The values in the following table are the density of states near the Fermi level, formation energy, density and mean nearest-neighbour distance of 8 crystals of space group P4mm. I obtained them from PBEsol calculations carried out in VASP 6.6.1.

| crystal | DOS within 0.2 eV of the Fermi level (states/eV per atom) | formation energy (eV/atom) | density (g/cm³) | mean nearest-neighbour distance (Å) |
|---|---|---|---|---|
| Co2Cu2AsP | 0.63 | -0.09 | 8.21 | 2.244 |
| In3Au3Bi2N2 | 0.43 | 0.46 | 11.14 | 2.402 |
| ZnCrFeNi | 1.39 | 0.26 | 7.94 | 2.473 |
| Cu2PbAsP | 0.34 | 0.08 | 7.21 | 2.496 |
| CoCu2Pt | 0.67 | 0.00 | 13.01 | 2.507 |
| Al3NiCuIr | 0.23 | -0.62 | 8.63 | 2.528 |
| MnAl2Mo3 | 0.67 | -0.15 | 7.69 | 2.591 |
| Ca2In3As3 | 0.28 | -0.46 | 5.82 | 2.968 |

The largest mean nearest-neighbour distance in the table belongs to Ca2In3As3 (2.968 Å), the smallest to Co2Cu2AsP (2.244 Å). On the whole, the formation energy is lower where the mean nearest-neighbour distance is larger. The formation energy of ZnCrFeNi is higher than that of Co2Cu2AsP (0.26 eV/atom against -0.09 eV/atom), even though ZnCrFeNi has the larger mean nearest-neighbour distance (2.473 Å against 2.244 Å). A near match in mean nearest-neighbour distance (2.507 Å for CoCu2Pt, 2.528 Å for Al3NiCuIr) does not bring a match in formation energy, which is 0.00 eV/atom and -0.62 eV/atom respectively.